Results for films that contain copper: work function and surface energy

For 10 films that contain copper, the table gives the work function and surface energy as calculated with PBEsol in VASP.

| crystal | crystal structure | film | work function (eV) | surface energy (J/m²) |
|---|---|---|---|---|
| NiCu3(010) | C2/m | 7.5 Å | 4.542 | 2.09 |
| Hf2NiCu(010) | Amm2 | 6.4 Å | 3.619 | 2.07 |
| ZnNi2Cu(110) | Heusler | 4.0 Å | 4.833 | 1.88 |
| NiCu5(010) | Cmmm | 15.9 Å | 4.734 | 1.78 |
| Al2CuAu(100) | P2_1/m | 12.4 Å | 4.476 | 1.34 |
| CuPdSn2(010) | Pnnm | 14.1 Å | 4.325 | 1.09 |
| Cu2AuSn(100) | Ama2 | 4.3 Å | 4.596 | 1.01 |
| CuSn(10-10) | NiAs type | 10.7 Å | 4.387 | 0.97 |
| CuAg2Sn(100) | P2_1/m | 4.9 Å | 4.536 | 0.78 |
| BaCu2As2(101) | I4/mmm | 7.9 Å | 4.361 | 0.65 |

With 2.09 J/m², NiCu3(010) has the highest surface energy of all, while the surface energy of BaCu2As2(101), 0.65 J/m², is the lowest in the table. The table shows no clear relation between surface energy and work function.

Similar surface energies, 2.09 J/m² and 2.07 J/m², go with clearly different work functions in NiCu3(010) and Hf2NiCu(010): 4.542 eV and 3.619 eV. A mean surface energy of 1.95 J/m² is found for the 4 crystals that contain nickel, compared with 0.97 J/m² for the rest.